The table lists the elastic constant C12, elastic constant C11 and band gap of 10 crystals that contain silicon. All values were calculated with PBE in VASP 6.6.1.

| crystal | C12 (GPa) | C11 (GPa) | band gap (eV) |
|---|---|---|---|
| Zr2TiSiO8 (I-4m2) | 82 | 335.6 | 3.5 |
| SiS2 (I-42d) | -3 | 49.9 | 3.3 |
| Si3SnC4 (P3m1) | 92 | 389.4 | 1.1 |
| TaSi3C4 (P3m1) | 106 | 421.1 | 0.0 |
| Ni3Si (Cu3Au type) | 162 | 314.8 | 0.0 |
| Co3PdSi4 (R3) | 138 | 312.0 | 0.0 |
| Ti3AlSi (Pm-3m) | 9 | 260.1 | 0.0 |
| CoPdSiGe (P4mm) | 155 | 165.7 | 0.0 |
| Pt2SiGe (P4/mmm) | 155 | 180.6 | 0.0 |
| MnFe2Si (Heusler) | 232 | 254.2 | 0.0 |

Crystals with a higher elastic constant C12 mostly have a smaller band gap. The trend has exceptions. One is Si3SnC4. Its elastic constant C12 is 92 GPa, above the 9 GPa of Ti3AlSi. But its band gap, 1.1 eV, is larger than the 0.0 eV of Ti3AlSi. MnFe2Si has the highest elastic constant C12 in the table, 232 GPa. The lowest elastic constant C12 belongs to SiS2, with -3 GPa.